## Minimum direct gap, electron affinity and ionisation energy of sheets that contain sulfur from calculation

Here you find 15 sheets that contain sulfur with their minimum direct gap, electron affinity and ionisation energy, each calculated with r2SCAN+rVV10 in VASP 6.6.1. The crystal structures were relaxed with PBE+D3(BJ) before these calculations.

```json
[
  {"crystal": "Al2SeS", "form": "2 layers", "minimum direct gap (eV)": 2.9, "electron affinity (eV)": 4.07, "ionisation energy (eV)": 6.046},
  {"crystal": "ZnPS3", "form": "2 layers", "minimum direct gap (eV)": 2.9, "electron affinity (eV)": 3.63, "ionisation energy (eV)": 6.304},
  {"crystal": "Ga2InSe2S", "form": "single layer", "minimum direct gap (eV)": 2.5, "electron affinity (eV)": 3.86, "ionisation energy (eV)": 6.189},
  {"crystal": "WS2", "form": "single layer", "minimum direct gap (eV)": 2.1, "electron affinity (eV)": 3.82, "ionisation energy (eV)": 5.887},
  {"crystal": "SnS2", "form": "parallel, S over S", "minimum direct gap (eV)": 2.0, "electron affinity (eV)": 5.30, "ionisation energy (eV)": 7.065},
  {"crystal": "WMoS4", "form": "single layer", "minimum direct gap (eV)": 1.9, "electron affinity (eV)": 4.10, "ionisation energy (eV)": 6.025},
  {"crystal": "MoS2", "form": "single layer", "minimum direct gap (eV)": 1.9, "electron affinity (eV)": 4.23, "ionisation energy (eV)": 6.135},
  {"crystal": "MoSeS", "form": "single layer", "minimum direct gap (eV)": 1.8, "electron affinity (eV)": 3.99, "ionisation energy (eV)": 5.774},
  {"crystal": "GeS2", "form": "4 layers", "minimum direct gap (eV)": 1.7, "electron affinity (eV)": 4.40, "ionisation energy (eV)": 5.912},
  {"crystal": "TaReS4", "form": "single layer", "minimum direct gap (eV)": 1.7, "electron affinity (eV)": 4.46, "ionisation energy (eV)": 5.900},
  {"crystal": "GeSnS4", "form": "2 layers", "minimum direct gap (eV)": 1.4, "electron affinity (eV)": 5.65, "ionisation energy (eV)": 6.764},
  {"crystal": "MnS2", "form": "single layer", "minimum direct gap (eV)": 0.9, "electron affinity (eV)": 5.30, "ionisation energy (eV)": 6.093},
  {"crystal": "Bi4Te4SeS", "form": "2 layers", "minimum direct gap (eV)": 0.8, "electron affinity (eV)": 4.55, "ionisation energy (eV)": 5.285},
  {"crystal": "Bi2Se2S", "form": "parallel, Se over S", "minimum direct gap (eV)": 0.7, "electron affinity (eV)": 5.07, "ionisation energy (eV)": 5.816},
  {"crystal": "Hf3TeS5", "form": "single layer", "minimum direct gap (eV)": 0.4, "electron affinity (eV)": 4.97, "ionisation energy (eV)": 5.139}
]
```

- GeSnS4 has the largest electron affinity in the table, 5.65 eV, and ZnPS3 has the smallest, 3.63 eV.
- The minimum direct gap and the electron affinity mostly move in opposite directions: where the minimum direct gap is larger, the electron affinity is usually smaller.
- SnS2 and GeS2 go against the tendency. The minimum direct gap of SnS2 is larger (2.0 eV, compared with 1.7 eV), and still its electron affinity is larger: 5.30 eV compared with 4.40 eV.
- GeSnS4 likewise departs from the pattern when you set it beside Hf3TeS5. Its minimum direct gap is larger (1.4 eV versus 0.4 eV), but its electron affinity is larger, with 5.65 eV against 4.97 eV.